For 8 films with (110) faces, the electron affinity, ionisation energy and minimum direct gap were calculated with r2SCAN in VASP and are given in the table.

\begin{tabular}{lrrrrr}
\hline
crystal & crystal structure & film & electron affinity (eV) & ionisation energy (eV) & minimum direct gap (eV) \\
\hline
Li2ClF(110) & P4/mmm & 7.1 Å & 0.67 & 7.708 & 7.1 \\
Si3Sn(110) & C2/m & 3.9 Å, H-capped & 2.70 & 5.957 & 3.7 \\
ZnS(110) & zinc blende & 5.7 Å & 3.37 & 6.232 & 3.0 \\
TlI(110) & CsCl type & 14.9 Å & 3.58 & 5.743 & 2.4 \\
CaSe(110) & rock salt & 10.4 Å & 2.34 & 4.453 & 2.1 \\
SiGe(110) & zinc blende & 5.9 Å, H-capped & 3.06 & 4.838 & 1.8 \\
AlSb(110) & zinc blende & 8.8 Å & 4.08 & 5.118 & 1.6 \\
InSb(110) & zinc blende & 13.9 Å & 3.95 & 4.736 & 0.8 \\
\hline
\end{tabular}

Among these crystals, the electron affinity is largest for AlSb(110) (4.08 eV) and smallest for Li2ClF(110) (0.67 eV). In general, the electron affinity is smaller where the minimum direct gap is larger. ZnS(110) and CaSe(110) are one exception to this tendency: ZnS(110) has the larger minimum direct gap (3.0 eV against 2.1 eV), yet its electron affinity is larger (3.37 eV against 2.34 eV).